**Calculated band gaps for crystals that contain oxygen**

Calculated band gaps are given for 13 crystals that contain oxygen. The calculations were done with PBE0@PBE in GPAW. Before these calculations, the structures had been relaxed with PBEsol. The column of mean atomic mass comes from the formula, not from the calculations.

```
crystal     structure  mean atomic mass (u)  band gap (eV)
CaMgC2O6          R-3                    18          8.060
Zr3HfO8          Amm2                    48          6.885
La2O3           P-3m1                    65          6.475
Al2SiGeO7          Cm                    24          6.361
LaAlO3           Imma                    43          6.296
Li2ZrMoO6          R3                    30          5.219
La3AlO6          P3m1                    54          4.712
KLaSn2O6       P4/mmm                    51          3.836
HfW2SnN4O4         Cm                    65          3.435
WO3         ReO3 type                    58          2.799
NaTlO          P6_3mc                    81          2.423
Zn2CdO3          Imm2                    49          2.388
TaPb2SbO6        Amm2                    81          1.803
```

Of all entries, the band gap of CaMgC2O6 is largest (8.060 eV). That of TaPb2SbO6 is smallest (1.803 eV). In most cases, a larger band gap goes with a lower mean atomic mass. Exceptions may occur. Against this tendency, the mean atomic mass of La2O3 (65 u) is higher than that of Zn2CdO3 (49 u), although La2O3 has a larger band gap (6.475 eV against 2.388 eV).